Listed below are 15 crystals of space group Pmm2 that contain arsenic with their density and lattice parameter a. All values were calculated with WC in SIESTA.

```
crystal,density (g/cm³),a (Å)
CaMgAsI,3.10,4.49
Al2In2AsP3,3.96,4.05
AlInAsP,4.23,4.08
Ga2In2AsP3,4.70,4.04
In2B2AsP3,4.72,3.58
Ga3As2P,4.86,3.98
GaInAsP,4.93,4.08
GaIn3As3P,5.25,4.20
AlIn7As8,5.30,4.29
GaIn3As4,5.43,4.25
GaInSbAs,5.47,4.32
GaIn3As3N,5.76,4.02
InSbAsP,6.16,4.00
GaInBiAs,6.39,4.36
TaNb3Bi2As2,10.58,3.60
```

In this table, the density does not follow the lattice parameter a in any clear way. In2B2AsP3 and TaNb3Bi2As2 have nearly the same lattice parameter a (3.58 Å and 3.60 Å), but clearly different densities: 4.72 g/cm³ and 10.58 g/cm³. It should be kept in mind that these calculations do not establish whether every crystal listed can be made. Some are known only on paper.